All values in the following table come from HSE06@PBE calculations in GPAW and give the ionisation energy, band gap and electron affinity of 8 films that contain aluminium. The geometries were taken from an earlier relaxation with PBEsol.

| crystal | crystal structure | film | ionisation energy (eV) | band gap (eV) | electron affinity (eV) |
|---|---|---|---|---|---|
| YAlO3(11-20) | R-3c | 5.3 Å | 7.625 | 5.66 | 2.0 |
| Al2O3(110) | C2/m | 11.3 Å | 6.857 | 4.46 | 2.4 |
| Al8In2O15(0001) | – | 11 Å, In at the surface | 5.858 | 3.69 | 2.2 |
| AlSb(10-10) | wurtzite | 3.8 Å | 5.554 | 2.48 | 3.1 |
| AlGa3In2N6(10-10) | P31m | 9.9 Å | 6.248 | 2.37 | 3.9 |
| GaAlP2(100) | Pmn2_1 | 5.8 Å | 6.157 | 1.85 | 4.3 |
| InAlN2(110) | P4/mmm | 4.4 Å | 4.464 | 1.11 | 3.4 |
| Al2B3P5(010) | Cm | 5.1 Å | 5.465 | 0.74 | 4.7 |

Sorting the table by ionisation energy shows the band gap mostly rising with it, so crystals with a higher ionisation energy usually have a larger band gap. One exception to this is AlGa3In2N6(10-10), which has a higher ionisation energy than Al8In2O15(0001) (6.248 eV against 5.858 eV), yet its band gap of 2.37 eV is smaller than the 3.69 eV of Al8In2O15(0001). Splitting the table helps here: the 3 crystals that contain oxygen reach a mean ionisation energy of 6.780 eV, and the remaining ones 5.578 eV. The highest ionisation energy in the table belongs to YAlO3(11-20) (7.625 eV), and the lowest to InAlN2(110) (4.464 eV).